Computed Poisson's ratio, product of resistivity and mean free path, elastic constant C33 and transverse speed of sound of selected crystals of space group I4/mmm that contain nitrogen

This table holds calculated Poisson's ratio, product of resistivity and mean free path, elastic constant C33 and transverse speed of sound for 13 crystals of space group I4/mmm that contain nitrogen. The calculations were done in the unnamed plane-wave code at the PBEsol level.

```
crystal,Poisson's ratio,resistivity × mean free path (×10⁻¹⁶ Ω m²),C33 (GPa),transverse speed of sound (km/s)
Ti2MoN3,0.300,5.66,675,4.658
Nb2MoCN2,0.292,5.65,586,4.248
Nb3CN2,0.272,5.54,703,4.573
ZrNb2CN2,0.267,7.26,685,4.549
TiNb2CN2,0.264,7.22,520,4.764
Zr2HfN3,0.251,7.45,600,4.143
Ti2MoCN2,0.249,7.39,647,5.342
Ti2VCN2,0.226,8.39,580,5.994
Zr3CN2,0.224,10.19,539,4.934
Zr2HfCN2,0.217,9.85,565,4.448
HfTi2CN2,0.211,8.39,638,4.826
Zr3C2N,0.204,13.85,531,5.135
Ti3C2N,0.203,11.59,590,6.324
```

The largest product of resistivity and mean free path in the table belongs to Zr3C2N, at 13.85 ×10⁻¹⁶ Ω m². The smallest belongs to Nb3CN2, at 5.54 ×10⁻¹⁶ Ω m². Crystals with a higher Poisson's ratio mostly have a smaller product of resistivity and mean free path. Compare Ti2MoN3 with Nb3CN2. The Poisson's ratio of Ti2MoN3 is higher (0.300 against 0.272), while its product of resistivity and mean free path is larger (5.66 ×10⁻¹⁶ Ω m² against 5.54 ×10⁻¹⁶ Ω m²), contrary to the tendency.